None of the values below were measured. The elastic constant C11 and shear modulus of these 15 crystals that contain barium were calculated with SevenNet-l3i5 in SevenNet 0.13.0.

<table>
<tr><th>crystal</th><th>structure</th><th>C11 (GPa)</th><th>shear modulus (GPa)</th></tr>
<tr><td>Ba2TiRuO6</td><td>P4/mmm</td><td>252</td><td>82.2</td></tr>
<tr><td>BaNbO3</td><td>cubic perovskite</td><td>306</td><td>77.3</td></tr>
<tr><td>Ba2ZnWO6</td><td>Fm-3m</td><td>152</td><td>44.4</td></tr>
<tr><td>BaCa4Si3</td><td>P4/mmm</td><td>62</td><td>19.0</td></tr>
<tr><td>Ba3PbO</td><td>Pm-3m</td><td>57</td><td>15.7</td></tr>
<tr><td>BaTaO3</td><td>cubic perovskite</td><td>338</td><td>77.8</td></tr>
<tr><td>Ba2ScBiO6</td><td>P4/mmm</td><td>226</td><td>70.6</td></tr>
<tr><td>BaLaRu2O6</td><td>Fm-3m</td><td>258</td><td>56.1</td></tr>
<tr><td>BaCaRu2O6</td><td>P4/mmm</td><td>252</td><td>53.1</td></tr>
<tr><td>BaSrHf2O6</td><td>Fm-3m</td><td>323</td><td>97.9</td></tr>
<tr><td>Ba2RuSnO6</td><td>Fm-3m</td><td>242</td><td>69.8</td></tr>
<tr><td>Ba2CdHgO4</td><td>P4/mmm</td><td>106</td><td>15.1</td></tr>
<tr><td>Ba2MgTeO6</td><td>Fm-3m</td><td>177</td><td>71.8</td></tr>
<tr><td>BaSrAs</td><td>I4/mmm</td><td>37</td><td>11.4</td></tr>
<tr><td>BaFe2AsP</td><td>I4mm</td><td>155</td><td>36.5</td></tr>
</table>

Looking at shear modulus alone, BaSrHf2O6 leads with 97.9 GPa, and BaSrAs trails with 11.4 GPa. As a rule, elastic constant C11 and shear modulus rise together in this table. Not every pair fits. With an elastic constant C11 of 252 GPa, BaCaRu2O6 is ahead of Ba2MgTeO6 at 177 GPa, but its shear modulus of 53.1 GPa is lower than the 71.8 GPa of Ba2MgTeO6. On average, the shear modulus comes to 61.0 GPa for the 12 crystals that contain oxygen, and to 22.3 GPa for the rest.